Here we collect 8 crystals that contain tin. For each, the volume per atom and longitudinal speed of sound were calculated with PBE, using VASP. As a rule, PBE overestimates volumes a little, so the resulting densities are a little too low.

| crystal | structure | volume per atom (Å³) | longitudinal speed of sound (km/s) |
|---|---|---|---|
| ZnSnAsP | Pmm2 | 24.7 | 4.633 |
| Cs2SnF6 | P-3m1 | 20.7 | 2.577 |
| Rb2SnF6 | P-3m1 | 18.2 | 2.918 |
| K2SnF6 | P-3m1 | 16.6 | 3.260 |
| SiSnN2O | Cc | 15.3 | 5.808 |
| Sr3Zr2SnO9 | P4/mmm | 14.3 | 6.998 |
| BaCaSn2O6 | P4/mmm | 14.0 | 6.407 |
| Mg4SnPbO8 | F-43m | 12.0 | 6.229 |

Sr3Zr2SnO9 has the highest longitudinal speed of sound of the table, 6.998 km/s. At the other end is Cs2SnF6, with 2.577 km/s. Crystals with a higher longitudinal speed of sound mostly have a smaller volume per atom, although this is a tendency rather than a strict rule. An exception appears with ZnSnAsP and Rb2SnF6. The volume per atom of ZnSnAsP is larger (24.7 Å³, against 18.2 Å³ for Rb2SnF6), even though ZnSnAsP has the higher longitudinal speed of sound (4.633 km/s, against 2.918 km/s). Likewise, Sr3Zr2SnO9 and Mg4SnPbO8 do not follow the tendency. With 6.998 km/s, the longitudinal speed of sound of Sr3Zr2SnO9 is higher than the 6.229 km/s of Mg4SnPbO8, but its volume per atom of 14.3 Å³ is larger than the 12.0 Å³ found for Mg4SnPbO8. For K2SnF6 3.260 km/s, Rb2SnF6 2.918 km/s, Cs2SnF6 2.577 km/s, which differ only in one element from the same group, the longitudinal speed of sound decreases from each crystal to the next. The 3 crystals that contain fluorine have a mean longitudinal speed of sound of 2.918 km/s, while the others have a mean of 6.015 km/s.